For 13 crystals of three elements, the elastic constant C33 and c-axis Drude plasma energy were calculated with r2SCAN using the unnamed code and are given below.

| crystal | C33 (GPa) | c-axis Drude plasma energy (eV) |
|---|---|---|
| In2SbP (R-3m) | 103 | 5.802 |
| In2CuAu (P-3m1) | 139 | 7.818 |
| AlCuAu2 (I-4m2) | 210 | 5.608 |
| ZrNbSi (P3m1) | 222 | 3.255 |
| TiMoSi (P3m1) | 223 | 3.423 |
| WSiAs (P4/nmm) | 290 | 3.661 |
| TiWC (I-4m2) | 301 | 3.048 |
| CuIr2W (P4/mmm) | 357 | 6.159 |
| TiIr2W (P4/mmm) | 469 | 6.221 |
| ZrHfC2 (P4/mmm) | 495 | 3.360 |
| TiWC (P3m1) | 499 | 1.680 |
| HfTi2C3 (I4/mmm) | 523 | 3.508 |
| WMoB (P3m1) | 538 | 6.534 |

No clear link between the elastic constant C33 and the c-axis Drude plasma energy is apparent in these data. In2CuAu shows the highest c-axis Drude plasma energy in the table, 7.818 eV, while TiWC (P3m1) shows the lowest, 1.680 eV.